## Formation energy, Poisson's ratio, elastic constant C12 and mean nearest-neighbour distance of crystals of space group R3m that contain selenium

Here we have 14 crystals of space group R3m that contain selenium, and for each one the table lists the formation energy, Poisson's ratio, elastic constant C12 and mean nearest-neighbour distance, which we calculated with SevenNet-0 in SevenNet.

```
crystal     formation energy (eV/atom)  Poisson's ratio  C12 (GPa)  mean nearest-neighbour distance (Å)
GaAuTeSe                        -0.299           0.4077       49.2                                2.543
ZnCuSe2                         -0.395           0.4031       52.9                                2.427
AlAuTeSe                        -0.377           0.3982       57.8                                2.520
AlAuSe2                         -0.432           0.3921       71.7                                2.484
CaInAsSe                        -0.921           0.3880       25.3                                2.740
InAuTeSe                        -0.284           0.3702       27.9                                2.669
CdPbSeS                         -0.524           0.3665       50.8                                2.869
AlAgSeO                         -1.098           0.3601       99.1                                2.357
CdPbTeSe                        -0.456           0.3494       35.7                                3.004
MgZnCd2Se4                      -0.795           0.3425       35.4                                2.581
Zn5Te4Se                        -0.526           0.3360       33.6                                2.618
MgPbSeS                         -0.901           0.3115       39.9                                2.782
MgInAsSe                        -0.693           0.3110       30.2                                2.625
ZrHfSeC                         -1.213           0.2866       72.3                                2.442
```

Among these crystals, GaAuTeSe has the highest Poisson's ratio, 0.4077, while ZrHfSeC has the lowest, 0.2866. A crystal with a higher formation energy here usually also has a higher Poisson's ratio, though it isn't a strict rule. Not every crystal fits, though. CdPbTeSe has a formation energy of -0.456 eV/atom against -0.921 eV/atom for CaInAsSe, but its Poisson's ratio, at 0.3494, is lower than the 0.3880 of CaInAsSe. Going by the trend, MgInAsSe has the higher formation energy, -0.693 eV/atom against -1.098 eV/atom for AlAgSeO, so one would expect the usual ordering in Poisson's ratio. It does not hold here either, since 0.3110 for MgInAsSe is lower than 0.3601 for AlAgSeO. Here's a series where only one element changes, moving down its group: AlAuTeSe 0.3982, GaAuTeSe 0.4077, InAuTeSe 0.3702. The Poisson's ratio goes up at some steps and down at others. Take the 3 crystals that contain magnesium. Their mean Poisson's ratio is 0.3217. For the remaining crystals it's 0.3689.